The 17 crystals that contain phosphorus in the table come with their mean nearest-neighbour distance, formation energy and density. These are optB88-vdW results from VASP 6.6.1. Note on the mass column: these values come from the formulas, not from the calculations.

```
crystal         structure  mean nearest-neighbour distance (Å)  formation energy (eV/atom)  mean atomic mass (u)  density (g/cm³)
GaAu5P             P4/mmm                                2.720                        0.08                   155             13.9
CoW4P              P4/mcc                                2.506                       -0.07                   138             16.1
Hf4CoP             P4/mcc                                2.678                       -0.63                   134             12.4
GaPd5P             P4/mmm                                2.534                       -0.51                    90              9.9
GaRh5P             P4/mmm                                2.486                       -0.37                    88             10.2
GaIn2As2P            P3m1                                2.526                       -0.24                    80              5.0
InP           zinc blende                                2.578                       -0.22                    73              4.6
AlGaIn2As2P2         Fmm2                                2.474                       -0.34                    67              4.5
In4PN3              P-43m                                2.258                        0.05                    67              6.0
Al2GaAs2P            P3m1                                2.431                       -0.54                    51              3.7
GaB2As2P             P3m1                                2.138                        0.03                    45              4.7
MgSiAsP        I2_12_12_1                                2.376                       -0.41                    40              2.9
GaBP2               P-4m2                                2.125                       -0.22                    36              3.7
MgSiP2              I-42d                                2.338                       -0.49                    29              2.2
CaBe2P2             P-3m1                                2.366                       -0.86                    24              2.5
Al2B2PN3            P-6m2                                1.858                        0.86                    19              2.0
B2PN                P-6m2                                1.686                        0.06                    17              2.2
```

Crystals with a larger mean nearest-neighbour distance mostly have a higher mean atomic mass as well. The tendency does not hold for InP compared with CoW4P. InP has the larger mean nearest-neighbour distance, 2.578 Å against 2.506 Å. Its mean atomic mass of 73 u is still lower than the 138 u of CoW4P. The mean nearest-neighbour distance ranges from 1.686 Å for B2PN to 2.720 Å for GaAu5P. The mean nearest-neighbour distance of CoW4P (2.506 Å) is close to that of GaIn2As2P (2.526 Å). The mean atomic mass, however, is 138 u for CoW4P and 80 u for GaIn2As2P.